Calculated surface energy and minimum direct gap of films that contain tin

Given below are surface energy and minimum direct gap of 11 films that contain tin, as calculated with HSE06 using the unnamed plane-wave code.

```
crystal,crystal structure,film,surface energy (J/m²),minimum direct gap (eV)
CaSnO3(10-11),R-3,9.1 Å,1.35,3.8
GeSn4Te5(100),I4,14.7 Å,0.20,0.9
Cd2SiSnP4(100),I-4,8.6 Å,0.87,1.5
SnO2(110),Pbcn,3.7 Å,1.17,3.5
Ca2SnO4(100),Pbam,14.3 Å,1.67,3.1
Ba2Sn3O8(110),C2/m,17.1 Å,0.80,3.7
Sn2Te5(100),C2/m,5.8 Å,0.06,1.6
CdSn4Se5(110),I4/m,13.2 Å,0.14,1.2
BeAg2SnS4(100),I-4,14.1 Å,0.71,2.5
CdSnO3(11-20),R3c,11.1 Å,1.20,2.2
Ag2SnTe2Se(010),Cmc2_1,20.1 Å,0.10,0.9
```

Of all entries, Ca2SnO4(100) has the highest surface energy (1.67 J/m²) and Sn2Te5(100) the lowest (0.06 J/m²). A tendency is seen: as the minimum direct gap rises, the surface energy mostly rises with it. The trend is not followed by Ba2Sn3O8(110) and CdSnO3(11-20). The minimum direct gap of Ba2Sn3O8(110) is larger (3.7 eV, against 2.2 eV for CdSnO3(11-20)), while the surface energy of Ba2Sn3O8(110), at 0.80 J/m², is lower than the 1.20 J/m² of CdSnO3(11-20). A mean surface energy of 1.24 J/m² is found for the 5 crystals that contain oxygen, against 0.35 J/m² for the rest.